# Crystals that contain iron: volume per atom and density

Take 11 crystals that contain iron. Their volume per atom and density, as listed below, were obtained from PBE calculations in VASP 6.6.1. The mean atomic mass needs no calculation of this kind. You can read it off the formula.

```
crystal,structure,volume per atom (Å³),density (g/cm³),mean atomic mass (u)
FePt5,P-6m2,15.1,18.85,171.87
FePt4,R-3m,15.3,18.16,167.23
FeGe,CsCl type,12.1,8.79,64.24
Fe3Co2,P3m1,11.0,8.64,57.08
FePb2O4,spinel,15.8,8.04,76.32
ZnFe2,cubic Laves,12.7,7.72,59.02
MgFe3O,P4/nmm,11.3,6.08,41.57
Al3FeCo2,P-3m1,11.6,6.05,42.44
FeO2,P6/mmm,9.2,5.28,29.28
Mg4FeO3,P4/nmm,11.6,3.61,25.13
FeBr4,P-43m,36.1,3.45,75.09
```

Put the volume per atom next to the mean atomic mass. Where the volume per atom is larger, the mean atomic mass is mostly higher as well. Not every pair follows this. For FeBr4, the volume per atom is 36.1 Å³, above the 15.1 Å³ of FePt5. But the mean atomic mass of FeBr4 is 75.09 u, which is lower than the 171.87 u of FePt5. In the table, FeBr4 has the largest volume per atom. That value is 36.1 Å³. At the other end sits FeO2, with 9.2 Å³.